For 10 crystals of space group P-3m1, the volume per atom and band gap have been calculated with MS2, using VASP. The results are collected in the table below. The mean atomic mass is given by the composition and is therefore independent of the calculations reported here.

\begin{tabular}{lrrr}
\hline
crystal & volume per atom (Å³) & band gap (eV) & mean atomic mass (u) \\
\hline
FeMo2 & 14.1 & 0.00 & 83 \\
CoCuSn2 & 17.1 & 0.00 & 90 \\
CuAg5Sn6 & 21.6 & 0.00 & 110 \\
Cs2PtC2 & 29.1 & 1.23 & 97 \\
GeSn2Te3 & 29.1 & 0.00 & 115 \\
Li2SnN2 & 9.9 & 2.36 & 32 \\
Cs2PtGe2 & 45.0 & 0.35 & 121 \\
Li2ZrN2 & 10.0 & 1.96 & 27 \\
Ni5CuSn6 & 16.8 & 0.00 & 89 \\
Cs2PtSi2 & 44.4 & 0.48 & 103 \\
\hline
\end{tabular}

A higher mean atomic mass is, for the most part, accompanied by a larger volume per atom. One departure from the trend concerns CuAg5Sn6 and Cs2PtC2. With a mean atomic mass of 110 u, CuAg5Sn6 lies above Cs2PtC2 at 97 u, but its volume per atom, 21.6 Å³, is smaller than that of Cs2PtC2, 29.1 Å³.